## Computed distance to the site's neighbours and change in volume per atom across point defects in crystals that contain oxygen

We ran rev-vdW-DF2 calculations in CP2K for 10 point defects in crystals that contain oxygen. The table gives the resulting distance to the site's neighbours and change in volume per atom for each of them.

\begin{tabular}{lrrrr}
\hline
crystal & crystal structure & defect & mean distance to neighbours (Å) & change in volume (\%) \\
\hline
Bi2S2O & P4/nmm & 25\% Te & 3.1092 & 9.78 \\
LaTaO4 & Cmc2\_1 & Hf-doped, cell of 24 atoms & 2.5119 & -3.84 \\
Ru2BiAsO6 & R3 & Pb-doped, cell of 40 atoms & 2.4540 & 1.11 \\
Ti2O3 & R-3c & 16.7\% F & 2.2596 & 1.99 \\
LiSn2SbO6 & R3 & In-doped, cell of 30 atoms & 2.2304 & -0.40 \\
RuO2 & rutile & 12.5\% Bi & 2.2022 & 5.53 \\
BaMoO3 & Cmmm & 16.7\% Sc, +2\% biaxial strain in the (110) plane & 2.1051 & 0.54 \\
Ti2O & CdI2 type & 25\% N & 2.0928 & 0.33 \\
GeO2 & rutile & 25\% Sb & 2.0924 & 12.26 \\
AlHO2 & Cmc2\_1 & 12.5\% Si, +0.8\% biaxial strain in the (010) plane & 1.8380 & 3.85 \\
\hline
\end{tabular}

Across this set, knowing the distance to the site's neighbours of a crystal says little about its change in volume per atom. The largest change in volume per atom belongs to GeO2 with 25% Sb and the smallest change in volume per atom to Hf-doped LaTaO4, with 12.26 % and −3.84 % respectively.